This table holds calculated volume per atom, minimum direct gap, formation energy and density for 8 crystals that contain magnesium. The calculations used r2SCAN+rVV10 as implemented in VASP.

| crystal | structure | volume per atom (Å³) | minimum direct gap (eV) | formation energy (eV/atom) | density (g/cm³) |
|---|---|---|---|---|---|
| MgSn5Se6 | P4mm | 27.70 | 0.48 | -0.43 | 5.5 |
| MgSn5S6 | P4mm | 24.98 | 0.68 | -0.56 | 4.5 |
| MgSn5O6 | P4mm | 17.30 | 1.59 | -1.62 | 5.7 |
| Mg2ZnSn3O6 | Pm | 15.44 | 1.62 | -1.83 | 5.1 |
| MgZrGe2O5 | P3m1 | 15.01 | 1.50 | -2.11 | 4.2 |
| MgGeN2 | P3m1 | 11.93 | 0.57 | -0.59 | 4.3 |
| MgGeO3 | P4mm | 11.21 | 3.18 | -2.13 | 4.3 |
| Mg2TiSiO6 | R3 | 9.39 | 3.92 | -3.17 | 3.9 |

Mg2TiSiO6 has the largest minimum direct gap in the table (3.92 eV), and MgSn5Se6 has the smallest minimum direct gap (0.48 eV). Where the minimum direct gap is larger, the formation energy is usually lower. MgSn5S6 runs against this: its minimum direct gap is larger than that of MgGeN2 (0.68 eV against 0.57 eV), yet its formation energy is higher (-0.56 eV/atom against -0.59 eV/atom). The mean minimum direct gap is 2.36 eV among the 5 crystals that contain oxygen and 0.58 eV among the others. Caveat: makeability is not tested here, and some of these crystals exist only on paper.